**Crystals that contain cadmium: effective electron mass and band gap**

Here are calculated effective electron mass and band gap for 7 crystals that contain cadmium. The calculations were done with PBE in GPAW 26.7.0. Before these calculations, the structures had been relaxed with PBEsol. Mean atomic masses are not from the calculations but from the formulas.

```
crystal        structure  electron mass (mₑ)  band gap (eV)  mean atomic mass (u)
ZnCd3TeSe3          P3m1               0.073            0.6                    96
Cs2CdPbCl6        P4/mmm               0.379            1.1                    80
MgCdSe2             P3m1               0.128            1.4                    74
ZnCdW2O8              P2               1.945            2.9                    56
Mg3Zn2CdSe3S3       P31m               0.155            1.8                    54
CdF2            fluorite               0.381            3.1                    50
MgSc2Ga2CdO8          Pm               0.366            2.5                    35
```

Band gap ranges from 0.6 eV for ZnCd3TeSe3 up to 3.1 eV for CdF2. On the whole, mean atomic mass falls as band gap rises in this table, with some exceptions. One exception is ZnCdW2O8: its band gap is larger than that of Mg3Zn2CdSe3S3 (2.9 eV against 1.8 eV), yet its mean atomic mass is higher (56 u against 54 u). For the crystals that contain selenium, 3 in all, the band gap averages 1.3 eV. For the remaining ones it averages 2.4 eV.